Table of density of states near the Fermi level, surface energy, work function and mean nearest-neighbour distance for films with (11-20) faces

This table holds the density of states near the Fermi level, surface energy, work function and mean nearest-neighbour distance of 8 films with (11-20) faces. The numbers come from PBE calculations run in Quantum ESPRESSO 7.5.

| crystal | crystal structure | film | DOS within 0.2 eV of the Fermi level (states/eV per atom) | surface energy (J/m²) | work function (eV) | mean nearest-neighbour distance (Å) |
|---|---|---|---|---|---|---|
| CuRu3(11-20) | P-6m2 | 5.4 Å | 1.4 | 2.8 | 4.4 | 2.536 |
| Nb2AlC(11-20) | P6_3/mmc | 7.8 Å | 0.6 | 2.6 | 3.6 | 2.294 |
| Rh(11-20) | hcp | 6.8 Å | 2.0 | 2.4 | 4.6 | 2.620 |
| WSiC2(11-20) | R3m | 7.8 Å | 0.4 | 1.9 | 4.6 | 1.897 |
| CuRh(11-20) | WC type | 6.7 Å | 1.5 | 1.9 | 4.6 | 2.550 |
| VNiF(11-20) | R3m | 3.9 Å | 1.3 | 1.3 | 4.1 | 2.125 |
| NaTiO2(11-20) | R-3m | 6.0 Å | 0.5 | 1.1 | 2.1 | 2.042 |
| SnGeSiC(11-20) | P3m1 | 5.6 Å | 0.3 | 0.9 | 4.9 | 2.059 |

- Of all crystals in the table, Rh(11-20) has the highest density of states near the Fermi level (2.0 states/eV per atom). SnGeSiC(11-20) has the lowest density of states near the Fermi level (0.3 states/eV per atom).
- Crystals with a larger mean nearest-neighbour distance tend to have a higher density of states near the Fermi level as well.
- Not all crystals follow it. Nb2AlC(11-20) has a larger mean nearest-neighbour distance than VNiF(11-20), 2.294 Å versus 2.125 Å. Its density of states near the Fermi level, however, is lower: 0.6 states/eV per atom versus 1.3 states/eV per atom.
- Of the crystals listed, 3 contain carbon. Their density of states near the Fermi level averages 0.4 states/eV per atom, against 1.3 states/eV per atom for the others.